Each of the 9 films with (110) faces below was calculated with PBE0@PBE in GPAW, and the table gives the resulting electron affinity and minimum direct gap. These values rest on structures relaxed earlier with PBEsol.

\begin{tabular}{lrrrr}
\hline
crystal & crystal structure & film & electron affinity (eV) & minimum direct gap (eV) \\
\hline
SrF2(110) & fluorite & 10.2 Å & 0.49 & 8.16 \\
Cs2PtBr6(110) & Fm-3m & 15.0 Å & 4.51 & 3.10 \\
CdSe(110) & zinc blende & 8.6 Å & 3.75 & 2.90 \\
GaN(110) & zinc blende & 6.4 Å & 3.53 & 3.60 \\
AlN(110) & rock salt & 5.7 Å & 3.17 & 2.75 \\
C(110) & diamond & 7.5 Å, H-capped & 0.51 & 3.60 \\
NaC(110) & I4\_1/acd & 9.5 Å & 0.91 & 5.33 \\
GaAlN2(110) & P4/mmm & 18.6 Å & 2.80 & 3.32 \\
SiTe2(110) & I-42d & 15.5 Å & 3.98 & 2.36 \\
\hline
\end{tabular}

Sorting by electron affinity roughly sorts by minimum direct gap as well, but in the opposite direction. One case against the tendency: Cs2PtBr6(110) has an electron affinity of 4.51 eV and AlN(110) one of 3.17 eV, but the minimum direct gap of Cs2PtBr6(110) (3.10 eV) is larger than that of AlN(110) (2.75 eV). The largest minimum direct gap in the set belongs to SrF2(110) at 8.16 eV, the smallest to SiTe2(110) at 2.36 eV.